**Log entry, titanium-doped crystals that contain selenium: gap between filled and empty levels and distance to the site's neighbours**

We ran r2SCAN calculations in VASP on 6 titanium-doped crystals that contain selenium and collected their gap between filled and empty levels and distance to the site's neighbours in the table below.

| crystal | crystal structure | defect | gap between filled and empty levels (eV) | mean distance to neighbours (Å) |
|---|---|---|---|---|
| KFeSe2 | C2/c | Ti-doped, cell of 32 atoms | 0.21 | 2.41 |
| MgScSe2I | I-4m2 | Ti-doped, cell of 25 atoms | 0.84 | 2.49 |
| Na3CaYSe4 | P-43m | Ti-doped, cell of 36 atoms | 0.00 | 2.55 |
| SnSeS | C2 | Ti-doped, cell of 24 atoms | 0.64 | 2.57 |
| Cr2CdSe4 | spinel | Ti-doped, cell of 28 atoms | 0.04 | 2.61 |
| BiSb3Se6 | – | Ti-doped, sheet, cell of 20 atoms | 0.28 | 2.69 |

Of all the entries, Ti-doped MgScSe2I has the largest gap between filled and empty levels, at 0.84 eV, and Ti-doped Na3CaYSe4 has the smallest, at 0.00 eV. In this table, the distance to the site's neighbours and the gap between filled and empty levels show no clear relation to each other.